## Mean nearest-neighbour distance and density of states near the Fermi level of crystals that contain nickel

10 crystals that contain nickel listed. Their mean nearest-neighbour distance and density of states near the Fermi level were calculated with PW91, run in VASP 6.6.1. Mean atomic mass is not a calculated result. It follows from the formula.

```
crystal             mean atomic mass (u)  mean nearest-neighbour distance (Å)  DOS within 0.2 eV of the Fermi level (states/eV per atom)
NiPdSi2 (P2_1/m)                   55.32                                 2.35                                                       0.33
MgNi3C (Pm-3m)                     42.48                                 2.07                                                       0.88
AlNi (P2_13)                       42.84                                 2.42                                                       0.31
FeNi3 (Cu3Au type)                 57.98                                 2.50                                                       0.81
InNiSi (I4mm)                      67.20                                 2.57                                                       0.54
NiP (Cmcm)                         44.83                                 2.29                                                       0.48
Al3Ni2Cu (P4mm)                    43.65                                 2.47                                                       0.36
Ni3Pd (P4/mmm)                     70.62                                 2.50                                                       1.64
NiMo (R-3m)                        77.32                                 2.68                                                       1.28
NiSi (Pnma)                        43.39                                 2.29                                                       0.29
```

NiMo has the largest mean nearest-neighbour distance in the table, 2.68 Å. MgNi3C has the smallest, 2.07 Å. Mean atomic mass and mean nearest-neighbour distance tend to rise together here. There are exceptions. Compare NiP and AlNi. NiP has the higher mean atomic mass, 44.83 u against 42.84 u. But its mean nearest-neighbour distance is smaller, 2.29 Å against 2.42 Å. Same for NiPdSi2 and Al3Ni2Cu. NiPdSi2 has the higher mean atomic mass, 55.32 u against 43.65 u. Its mean nearest-neighbour distance of 2.35 Å is still smaller than the 2.47 Å of Al3Ni2Cu.